Crystals that contain phosphorus: density, mean nearest-neighbour distance and formation energy

The following 8 crystals that contain phosphorus were calculated with PET-OMat-S in UPET 0.3.1, and the table reports their density, mean nearest-neighbour distance and formation energy. The mean atomic mass requires no calculation beyond the chemical formula of each crystal.

```
crystal    structure  mean atomic mass (u)  density (g/cm³)  mean nearest-neighbour distance (Å)  formation energy (eV/atom)
Y2PN          P4/mmm                  55.7            4.847                                2.669                      -1.399
YP         CsCl type                  59.9            4.744                                3.009                      -1.093
ZrCuSiP       P4/nmm                  53.5            5.814                                2.525                      -0.730
Ga3AsP2           Cm                  57.7            4.394                                2.398                      -0.384
Ga4SbAsP2         Cm                  67.2            4.711                                2.434                      -0.291
P3N5            Imm2                  20.4            3.496                                1.675                      -0.273
Al4Sb3P        P-43m                  63.0            3.791                                2.541                      -0.224
BP         rock salt                  20.9            3.575                                2.133                       0.611
```

Taken as a whole, the entries with a higher density also show a larger mean nearest-neighbour distance in most cases. The trend does not hold for ZrCuSiP and YP. Although the density of ZrCuSiP is higher (5.814 g/cm³ compared with 4.744 g/cm³), its mean nearest-neighbour distance of 2.525 Å is smaller than the 3.009 Å of YP.

A further exception is Ga4SbAsP2 compared with Al4Sb3P: the density of Ga4SbAsP2 is higher (4.711 g/cm³ against 3.791 g/cm³), yet its mean nearest-neighbour distance is smaller (2.434 Å against 2.541 Å). The mean nearest-neighbour distances range from 1.675 Å for P3N5 to 3.009 Å for YP.